Using VASP with PBE+D3, the band gap and effective electron mass were calculated for 9 crystals of three elements, and the results are gathered in the table. We used crystal structures relaxed earlier with PBE. The mean atomic mass is included for reference. It follows from the formula and is not an outcome of the calculations.

| crystal | mean atomic mass (u) | band gap (eV) | electron mass (mₑ) |
|---|---|---|---|
| ZnSiN2 (R3m) | 30.37 | 0.593 | 0.205 |
| BaGeO3 (R32) | 51.59 | 0.807 | 0.381 |
| PbGeO3 (R32) | 65.57 | 0.989 | 0.560 |
| Ag2SnF6 (P-31m) | 49.83 | 1.185 | 0.470 |
| Al2AsP (R3m) | 39.96 | 1.417 | 0.327 |
| In2Ge2O7 (C2/m) | 44.26 | 1.739 | 0.222 |
| Ge2Se3S (C2) | 69.04 | 1.763 | 1.065 |
| Na3Li5Se4 (P-43m) | 34.96 | 2.658 | 0.269 |
| CaClF (P6_3/mmc) | 31.51 | 5.546 | 0.555 |

At one end of the range sits Ge2Se3S, with an effective electron mass of 1.065 mₑ. At the other end is ZnSiN2, with 0.205 mₑ. Looking down the table, the crystals with a larger effective electron mass mostly show a higher mean atomic mass as well. CaClF does not fit this tendency: its effective electron mass is larger than that of In2Ge2O7 (0.555 mₑ against 0.222 mₑ), yet its mean atomic mass is lower (31.51 u against 44.26 u). The effective electron mass of PbGeO3, 0.560 mₑ, is close to that of CaClF, 0.555 mₑ. Their mean atomic mass values, however, are clearly apart (65.57 u for PbGeO3 and 31.51 u for CaClF).